We report here the mean nearest-neighbour distance, bulk modulus, maximum zone-centre phonon frequency without LO shift and transverse speed of sound of 13 crystals of space group Amm2, each calculated with PET-OMat-S in UPET.

| crystal | mean nearest-neighbour distance (Å) | bulk modulus (GPa) | max. phonon at Γ, no LO shift (cm⁻¹) | transverse speed of sound (km/s) |
|---|---|---|---|---|
| Mg14ZnIn | 3.1188 | 34.34 | 256.73 | 2.6 |
| Mg6AgSb | 2.9555 | 36.40 | 258.53 | 1.7 |
| MgZnCd2Se4 | 2.5651 | 46.46 | 280.00 | 2.0 |
| YVPb2O6 | 2.0055 | 55.91 | 821.04 | 1.7 |
| CaZn2CdO4 | 2.0574 | 93.70 | 544.13 | 2.1 |
| Co3Cu3Sb2 | 2.5559 | 123.28 | 235.61 | 2.3 |
| HfWSi4 | 2.5712 | 151.08 | 398.85 | 2.6 |
| TiMoSi3Ge | 2.6405 | 156.61 | 340.18 | 4.3 |
| Fe6CoPd | 2.4798 | 171.49 | 294.62 | 2.9 |
| TiTaNb2Co4 | 2.5592 | 189.25 | 263.57 | 2.3 |
| TaW2MoP4 | 2.4775 | 213.04 | 429.65 | 3.5 |
| Ti3Ta2VN6 | 2.1266 | 290.18 | 693.72 | 4.0 |
| Ta2Nb3CN4 | 2.2377 | 314.48 | 640.14 | 4.4 |

With few exceptions, the bulk modulus is higher where the transverse speed of sound is higher. One departure from this trend involves Mg14ZnIn and CaZn2CdO4: although the transverse speed of sound of Mg14ZnIn is higher (2.6 km/s versus 2.1 km/s), its bulk modulus, 34.34 GPa, is lower than that of CaZn2CdO4, 93.70 GPa. In HfWSi4 and TiTaNb2Co4 we find one more exception: HfWSi4 has the higher transverse speed of sound (2.6 km/s vs. 2.3 km/s), while its bulk modulus is lower (151.08 GPa vs. 189.25 GPa). Averaged over the 4 crystals that contain tantalum, the transverse speed of sound is 3.5 km/s. The remaining ones average 2.5 km/s.